Calculations with PET-OMat-S, carried out in UPET, yielded the elastic constant C44 and elastic constant C13 of the 9 crystals of space group P4/mbm shown in the table.

```
crystal,C44 (GPa),C13 (GPa)
Ga2Mo3,120.72,147
Zr2WSi2,128.35,92
Sc2Ag2Sn,45.54,59
Li3Ge2,21.88,15
Ga5Mo2,44.84,76
TiTa2Si2,138.31,128
Ge2Sn3,18.10,45
Zr2TaSi2,107.97,98
Ta2NbB2,169.41,155
```

The elastic constant C13 ranges from 15 GPa for Li3Ge2 to 155 GPa for Ta2NbB2. As a rule, crystals whose elastic constant C13 is higher also have a higher elastic constant C44. An exception is formed by Ga2Mo3 and Zr2WSi2: Ga2Mo3 has the higher elastic constant C13 (147 GPa against 92 GPa), yet its elastic constant C44 is lower (120.72 GPa against 128.35 GPa).